# Crystals that contain platinum and their density and volume per atom

We used the unnamed code with r2SCAN to calculate the density and volume per atom of 13 crystals that contain platinum. The table shows the values.

| crystal | density (g/cm³) | volume per atom (Å³) |
|---|---|---|
| PtN2 (Pa-3) | 13.230 | 9.334 |
| SrCaTiPtO6 (I-4) | 6.591 | 11.756 |
| TiPtRu3Si5 (P4mm) | 8.645 | 13.188 |
| Al6Cu5Pt (Pmmm) | 7.061 | 13.222 |
| Pt3Ru3W2 (P-6m2) | 17.911 | 14.557 |
| Zr2Ni2PtRuSi4 (C222) | 8.048 | 14.616 |
| Ta2Pt3Ir3B2 (P4mm) | 17.288 | 14.844 |
| Pt3Ge (I4/mcm) | 17.880 | 15.274 |
| Au3Pt2 (R-3m) | 19.727 | 16.516 |
| Th2Au3Pt (P-6m2) | 15.362 | 22.520 |
| AuPtSnBi (P3m1) | 12.920 | 23.127 |
| Cs2PtCl3F3 (Fmm2) | 4.393 | 26.220 |
| Sr4Ca2Li3Pt3 (P1) | 4.608 | 31.130 |

Sr4Ca2Li3Pt3 has the largest volume per atom, at 31.130 Å³, and PtN2 the smallest, at 9.334 Å³. We find no clear link between the volume per atom and the density here. Density is the mean atomic mass divided by the volume per atom. With mass in u and volume in Å³, multiplying by 1.6605 gives g/cm³. Pt3Ru3W2 and Zr2Ni2PtRuSi4 are close in volume per atom (14.557 Å³, 14.616 Å³) but not in density (17.911 g/cm³, 8.048 g/cm³).

Whether every crystal here can be made is not shown by calculations of this kind. Some of them exist only on paper.